A comparison of electron affinity, ionisation energy and band gap across films that contain oxygen

Listed below are 13 films that contain oxygen, each with its electron affinity, ionisation energy and band gap, all calculated with PBE as implemented in CP2K. Prior to these calculations, all structures were relaxed with r2SCAN.

| crystal | crystal structure | film | electron affinity (eV) | ionisation energy (eV) | band gap (eV) |
|---|---|---|---|---|---|
| Ta2O5(010) | Cmmm | 13.1 Å | 4.582 | 5.535 | 0.95 |
| In2O3(0001) | R-3c | 4.9 Å | 4.400 | 5.594 | 1.19 |
| Mg4Zn3O7(001) | C2/m | 13.4 Å | 3.752 | 5.534 | 1.78 |
| SnO2(100) | rutile | 4.8 Å | 6.334 | 8.128 | 1.79 |
| LaSO(110) | Cmce | 5.4 Å | 1.784 | 3.836 | 2.05 |
| GeO2(001) | P4_12_12 | 18.0 Å | 5.857 | 8.028 | 2.17 |
| Ba2YTaO6(110) | Fm-3m | 11.9 Å | 2.855 | 5.216 | 2.36 |
| NaHO(010) | P2_1/m | 5.1 Å | 1.649 | 4.067 | 2.42 |
| LuGaO3(11-20) | R3c | 8.1 Å | 3.838 | 6.388 | 2.55 |
| NbAlO4(010) | Pbcn | 11.3 Å | 4.057 | 6.786 | 2.73 |
| La3LuO6(010) | Cm | 7.7 Å | 1.199 | 3.979 | 2.78 |
| SiGeO4(110) | I4_1md | 8.6 Å | 5.657 | 8.668 | 3.01 |
| Y2ScAlO6(11-20) | P-6m2 | 7.1 Å | 1.835 | 5.056 | 3.22 |

The table shows a broad tendency for the electron affinity to follow the ionisation energy: where the ionisation energy is higher, the electron affinity is usually larger too. One departure concerns LuGaO3(11-20) and Ta2O5(010). With an ionisation energy of 6.388 eV, LuGaO3(11-20) exceeds Ta2O5(010) (5.535 eV), while its electron affinity, at 3.838 eV, is smaller than that of Ta2O5(010), at 4.582 eV. The electron affinity is largest for SnO2(100), at 6.334 eV, and smallest for La3LuO6(010), at 1.199 eV.